Below are 10 point defects in crystals that contain zinc. The columns give their outward shift of the neighbours and maximum shift of a host atom. These values come from MACE-MPA-0 calculations in MACE 0.3.16.

| crystal | crystal structure | defect | mean outward shift of neighbours (Å) | max. shift of a host atom (Å) |
|---|---|---|---|---|
| Zn3CdS4 | P3m1 | Cd-on-S antisite (site 1 of 4), cell of 32 atoms | 0.3 | 0.42 |
| Zn3GaInO6 | R3m | Zn vacancy (site 2 of 3), cell of 32 atoms | 0.3 | 0.30 |
| Zn3AlInO6 | R3m | Zn vacancy (site 2 of 3), cell of 32 atoms | 0.2 | 0.31 |
| Zn4TeSe3 | P-43m | Te-on-Se antisite, cell of 32 atoms | 0.1 | 0.13 |
| ZnGeN2 | R-3m | Zn vacancy, cell of 27 atoms | 0.1 | 0.14 |
| ZnHgO2 | P3m1 | O vacancy (4-fold site), cell of 35 atoms | 0.1 | 0.65 |
| MgZn2S3 | P3m1 | Zn vacancy (site 2 of 2), +1% biaxial strain in the (0001) plane, cell of 23 atoms | 0.0 | 0.15 |
| Mg2ZnO3 | P2_1/m | O vacancy (next to 4 Mg and 2 Zn), cell of 23 atoms | 0.0 | 0.32 |
| Zn4SiGeO8 | I-4 | O vacancy (next to 1 Si), cell of 27 atoms | -0.1 | 0.35 |
| Mg2Zn5O7 | R3m | O vacancy (site 3 of 7), cell of 41 atoms | -0.2 | 0.34 |

Among the crystals here, 3 contain magnesium. For these, the outward shift of the neighbours averages -0.1 Å. For all others it averages 0.1 Å. In this table, the outward shift of the neighbours and the maximum shift of a host atom show no clear relation.